Films with (311) faces: surface energy and density of states near the Fermi level

The table lists the surface energy and density of states near the Fermi level of 7 films with (311) faces, calculated with PBE in VASP.

| crystal | crystal structure | film | surface energy (J/m²) | DOS within 0.2 eV of the Fermi level (states/eV per atom) |
|---|---|---|---|---|
| W(311) | bcc | 5.8 Å | 3.719 | 0.908 |
| Be2B(311) | antifluorite | 11.0 Å | 3.030 | 0.315 |
| Ru(311) | fcc | 11.5 Å | 2.926 | 1.359 |
| V(311) | bcc | 4.1 Å | 2.650 | 1.479 |
| Ni(311) | fcc | 9.5 Å | 2.271 | 1.713 |
| Au(311) | fcc | 12.5 Å | 0.859 | 0.303 |
| NiAs2(311) | fluorite | 8.8 Å | 0.785 | 0.519 |

Within this table, the density of states near the Fermi level does not follow the surface energy in any clear way. Of all entries, W(311) has the highest surface energy (3.719 J/m²) and NiAs2(311) the lowest (0.785 J/m²).